### Crystals of two elements compared by band gaps

Given: the band gaps of 10 crystals of two elements, as calculated with PBE0 in VASP. Structures: relaxed with r2SCAN+D3(BJ) before the calculations reported here. The formula alone fixes the mean atomic mass, so it is not a result of the calculations.

| crystal | band gap (eV) | mean atomic mass (u) |
|---|---|---|
| RuO4 (C2/c) | 4.23 | 33.01 |
| NbBr4 (C2/m) | 2.51 | 82.50 |
| ZrCl4 (P2/c) | 5.59 | 46.60 |
| BTe (R-3m) | 2.77 | 69.20 |
| P4S5 (P2_1/m) | 4.04 | 31.58 |
| SnS2 (CdI2 type) | 3.04 | 60.94 |
| Bi2S3 (Pnnm) | 1.82 | 102.83 |
| AlTe (R-3m) | 2.22 | 77.29 |
| HfCl4 (P2/c) | 5.98 | 64.06 |
| P2S3 (P2_1/c) | 3.90 | 31.63 |

Crystals with a higher mean atomic mass mostly have a smaller band gap. Compare HfCl4 and P2S3: HfCl4 has the higher mean atomic mass (64.06 u, 31.63 u), but the larger band gap (5.98 eV, 3.90 eV).

The tendency fails for ZrCl4 and P4S5 too. With 46.60 u against 31.58 u, the mean atomic mass of ZrCl4 is higher, yet its band gap, 5.59 eV, is larger than the 4.04 eV found for P4S5. HfCl4 has the largest band gap in the table, 5.98 eV. Bi2S3 has the smallest band gap, 1.82 eV.